# Calculated defect formation energy, outward shift of the neighbours and maximum shift of a host atom of point defects in crystals that contain carbon

This table covers 14 point defects in crystals that contain carbon. The columns give defect formation energy, outward shift of the neighbours and maximum shift of a host atom, calculated with MACE-MPA-0 in MACE 0.3.16.

| crystal | crystal structure | defect | defect formation energy (eV) | mean outward shift of neighbours (Å) | max. shift of a host atom (Å) |
|---|---|---|---|---|---|
| ZrTaC2 | P4/mmm | Zr vacancy, cell of 31 atoms | 6.377 | 0.02 | 0.07 |
| Hf5C2N3 | R-3m | C vacancy, cell of 29 atoms | 2.014 | 0.09 | 0.10 |
| Si3C3N8 | Pm | N vacancy (site 4 of 8), cell of 41 atoms | -0.085 | 0.42 | 0.47 |
| Nb2CO | R-3m | O vacancy, cell of 27 atoms | 4.136 | -0.02 | 0.09 |
| Ta2Nb3CN4 | Cm | Nb vacancy (next to 2 C and 4 N), cell of 29 atoms | 2.804 | 0.10 | 0.16 |
| C | C2/m | C vacancy (site 4 of 4), cell of 31 atoms | 4.616 | 0.14 | 0.28 |
| TiSiC2 | P3m1 | Ti-on-Si antisite, cell of 36 atoms | -0.545 | 0.10 | 0.24 |
| TiNbC2 | R-3m | Nb vacancy, cell of 27 atoms | 5.963 | 0.06 | 0.06 |
| ZrHfCN | R3m | N vacancy, cell of 27 atoms | 3.488 | 0.07 | 0.08 |
| Li2CO3 | C2/c | O vacancy (3-fold site), cell of 35 atoms | 5.120 | -0.22 | 0.22 |
| SiC7 | P-42m | Si vacancy, +0.8% biaxial strain in the (001) plane, cell of 31 atoms | 5.476 | -0.03 | 0.06 |
| TaVC | P3m1 | V-on-Ta antisite, cell of 27 atoms | 0.556 | -0.03 | 0.03 |
| TiTaAlC | P-3m1 | C vacancy (next to 6 Ti), cell of 31 atoms | 3.006 | 0.05 | 0.05 |
| Hf4TaC5 | I4/m | Ta-on-Hf antisite, cell of 30 atoms | 0.601 | -0.04 | 0.04 |

A larger outward shift of the neighbours mostly goes with a larger maximum shift of a host atom. The Nb vacancy in TiNbC2 and the O vacancy in Li2CO3 break the trend. The outward shift of the neighbours is larger for the Nb vacancy in TiNbC2 (0.06 Å) than for the O vacancy in Li2CO3 (-0.22 Å). The maximum shift of a host atom is smaller for the Nb vacancy in TiNbC2 (0.06 Å) than for the O vacancy in Li2CO3 (0.22 Å). 4 crystals contain nitrogen. Their mean outward shift of the neighbours is 0.17 Å. For the others it is 0.00 Å. The outward shift of the neighbours is largest for the N vacancy in Si3C3N8 (0.42 Å) and smallest for the O vacancy in Li2CO3 (-0.22 Å).

The defects are neutral. Their energies are for atoms exchanged with the pure elements.